## Defect formation energy, maximum shift of a host atom and gap between filled and empty levels of selected point defects in crystals that contain gallium

Here are defect formation energy, maximum shift of a host atom and gap between filled and empty levels of 6 point defects in crystals that contain gallium. Every number comes from a PBE calculation in VASP.

```
crystal      crystal structure                                             defect  defect formation energy (eV)  max. shift of a host atom (Å)  gap between filled and empty levels (eV)
Al2GaAs2P                   Pm                   H interstitial, cell of 25 atoms                         1.675                          0.532                                     0.000
Al5GaAs4P2                  Cm                 As-on-P antisite, cell of 36 atoms                         0.263                          0.071                                     1.433
Ga2In2SbAs3                 Cm  Sb-on-As antisite (site 2 of 3), cell of 32 atoms                         0.388                          0.138                                     0.023
AlGaSbAs                   R3m                Ga-on-Al antisite, cell of 28 atoms                         0.206                          0.019                                     0.084
GaAlAs2                    R3m                As-on-Al antisite, cell of 28 atoms                         2.239                          0.153                                     0.032
MgAlGaO4                  Imma                       Al vacancy, cell of 27 atoms                        11.619                          0.278                                     0.000
```

In most cases, the crystal with the larger gap between filled and empty levels has the smaller maximum shift of a host atom. Compare the As-on-P antisite in Al5GaAs4P2 with the Ga-on-Al antisite in AlGaSbAs: gap between filled and empty levels 1.433 eV against 0.084 eV, so the As-on-P antisite in Al5GaAs4P2 has the larger gap between filled and empty levels. Its maximum shift of a host atom, 0.071 Å, is still larger than the 0.019 Å of the Ga-on-Al antisite in AlGaSbAs. Only neutral defects are considered, and their energies take the pure elements as the source and sink of atoms.